Listed below are 14 films that contain silicon together with their work function, mean nearest-neighbour distance and density of states near the Fermi level, each obtained from an r2SCAN calculation in the unnamed plane-wave code.

```
crystal,crystal structure,film,work function (eV),mean nearest-neighbour distance (Å),DOS within 0.2 eV of the Fermi level (states/eV per atom)
BaSi2(10-11),P6/mmm,14.5 Å,3.1,2.705,0.375
LaRhSi(001),P2_13,12.7 Å,3.2,2.528,0.559
TiSi2(001),Fddd,4.3 Å,3.9,2.468,0.673
ScNbSi2(010),Pmc2_1,5.2 Å,4.0,2.522,0.819
YNbBe2Si2(11-20),P-3m1,3.7 Å,4.1,2.357,0.758
Ti5Cu2Si3(010),–,"9 Å, Cu at the surface",4.1,2.452,0.862
WMoSi4(100),Cmmm,4.5 Å,4.2,2.517,0.645
NiSi(001),Pnma,11.0 Å,4.5,2.261,0.358
ZrNi2Si2(100),I4/mmm,5.6 Å,4.6,2.330,0.728
CoPtSi2(010),Pmc2_1,17.7 Å,4.7,2.278,0.264
NiPtSiGe(010),P2_1/m,5.4 Å,4.8,2.300,0.528
CoAuSi2(100),Pmn2_1,7.0 Å,4.8,2.269,0.409
NiSi2(100),I4/mcm,5.5 Å,4.9,2.266,0.278
PtSi(100),Pnma,13.9 Å,5.1,2.389,0.259
```

The mean nearest-neighbour distance ranges from 2.261 Å for NiSi(001) up to 2.705 Å for BaSi2(10-11). Crystals with a larger mean nearest-neighbour distance tend, on the whole, to have a smaller work function. One departure from the trend involves PtSi(100) and NiSi(001). The mean nearest-neighbour distance is 2.389 Å for PtSi(100) and 2.261 Å for NiSi(001), whereas the work function is 5.1 eV and 4.5 eV respectively, so the work function of PtSi(100) is larger despite its larger mean nearest-neighbour distance. LaRhSi(001) and WMoSi4(100) are practically level in mean nearest-neighbour distance, with 2.528 Å and 2.517 Å, yet their work function differs clearly, being 3.2 eV for the former and 4.2 eV for the latter.